Comparing volume per atom and density in crystals that contain arsenic

We calculated the volume per atom and density of 12 crystals that contain arsenic with TPSS, using VASP 6.6.1. The results are shown in the table below. The mean atomic mass is not a result of the calculations. It follows directly from the chemical formula.

```
crystal      structure  mean atomic mass (u)  volume per atom (Å³)  density (g/cm³)
AlAsO4             I-4                    28                 17.17              2.7
Al3As2P           P3m1                    44                 22.36              3.2
GaAl3As4         P-43m                    56                 23.25              4.0
Al2GaSbAs2        P3m1                    66                 25.44              4.3
GaAlAs2          P-4m2                    62                 23.27              4.4
AlInAs2            R3m                    73                 26.05              4.6
AlInSbAs         P-4m2                    85                 29.27              4.8
AlIn2SbAs2          Cm                    88                 29.03              5.0
Ga3BAs4          P-43m                    65                 20.63              5.2
BeCdSnPbAs4        I-4                    93                 26.29              5.9
InAs         rock salt                    95                 23.31              6.8
ErAs         rock salt                   121                 24.07              8.4
```

The volume per atom spans a range from 17.17 Å³ for AlAsO4 up to 29.27 Å³ for AlInSbAs. These are the smallest and largest values in the table. As a rule, crystals with a larger volume per atom also have a higher mean atomic mass, though the rule does not hold in every case. We can see an exception when we compare AlInSbAs with ErAs. AlInSbAs has the larger volume per atom (29.27 Å³ against 24.07 Å³), and yet its mean atomic mass of 85 u is lower than the 121 u of ErAs. Looking only at the volume per atom, we could hardly tell GaAl3As4 (23.25 Å³) from InAs (23.31 Å³). Their mean atomic mass, however, is clearly different, with 56 u for GaAl3As4 and 95 u for InAs.